# Computed surface energy, work function and density of states near the Fermi level of films with (10-10) faces

The table summarizes the surface energy, work function and density of states near the Fermi level computed for 6 films with (10-10) faces, using the r2SCAN method as implemented in GPAW 26.7.0.

```
crystal	crystal structure	film	surface energy (J/m²)	work function (eV)	DOS within 0.2 eV of the Fermi level (states/eV per atom)
MgAl2AgAu2(10-10)	P-3m1	7.8 Å	1.055	4.5	0.23
TiPdGe(10-10)	P-62m	13.2 Å	1.698	4.4	0.43
NbS(10-10)	NiAs type	14.1 Å	0.889	4.1	0.62
Zr2TaC3(10-10)	P-3m1	11.2 Å	3.476	3.6	0.32
Sr(10-10)	hcp	3.6 Å	0.402	2.6	1.53
BaMg2(10-10)	P6_3/mmc	11.4 Å	0.481	2.3	0.91
```

The highest surface energy is found for Zr2TaC3(10-10) (3.476 J/m²), the lowest for Sr(10-10) (0.402 J/m²). As a general tendency, crystals whose surface energy is higher have a lower density of states near the Fermi level. This tendency is not followed by TiPdGe(10-10) and MgAl2AgAu2(10-10). Although the surface energy of TiPdGe(10-10) is higher (1.698 J/m² against 1.055 J/m²), its density of states near the Fermi level of 0.43 states/eV per atom is higher than the 0.23 states/eV per atom of MgAl2AgAu2(10-10).